For 8 crystals of space group Im-3m, we calculated the net spin moment per atom and formation energy with PBE, using VASP, and collect the results here. Mean atomic mass is set by the formula alone and is not a calculated quantity.

```
crystal      net moment per atom (μB)  mean atomic mass (u)  formation energy (eV/atom)
CoRu7                             0.6                    96                       0.570
La4AlFe3O12                       0.5                    47                      −2.585
Lu3Co6Si2                         0.4                    85                      −0.516
Ti4FeCo3                          0.3                    53                      −0.408
Lu4MnGa12                         0.1                    94                      −0.472
TiAl3Co4                          0.1                    46                      −0.585
Lu4Co7Sn6                         0.0                   107                      −0.334
La4Ga12Ni                         0.0                    85                      −0.552
```

Here the mean atomic mass does not follow the net spin moment per atom in any obvious way.